# Calculated density of states near the Fermi level, net spin moment per atom and work function for films with (100) faces

The table below lists the density of states near the Fermi level, net spin moment per atom and work function of 10 films with (100) faces, all calculated with r2SCAN in VASP 6.6.1. Before these calculations, the structures had already been relaxed with PBE.

```
crystal,crystal structure,film,DOS within 0.2 eV of the Fermi level (states/eV per atom),net moment per atom (μB),work function (eV)
Na2GaFe2As(100),–,"8 Å, Ga at the surface",0.35,0.8,3.270
MnGaGe(100),P4/nmm,9.9 Å,0.48,1.0,4.533
Fe2As(100),P4/nmm,5.5 Å,0.53,1.8,4.676
Co2Cu4Ag(100),C2/m,10.5 Å,0.63,0.5,4.560
Fe2Ni2Pt(100),–,"7 Å, Pt at the surface",0.82,1.6,4.784
MnFeNi2(100),I-4m2,3.6 Å,0.85,2.3,4.006
PrAg2Si2(100),I4/mmm,4.2 Å,0.88,0.5,3.821
Fe2Ni3(100),–,"7 Å, Ni at the surface",0.95,1.6,4.498
Ni3Pd2(100),C2/m,3.7 Å,0.99,0.7,4.734
Ni4Pt3(100),C2/m,5.3 Å,1.01,0.7,5.051
```

For this set of crystals there is no obvious connection between the density of states near the Fermi level and the net spin moment per atom. For the 5 crystals that contain iron, the net spin moment per atom averages 1.6 μB, compared with 0.7 μB for all the others.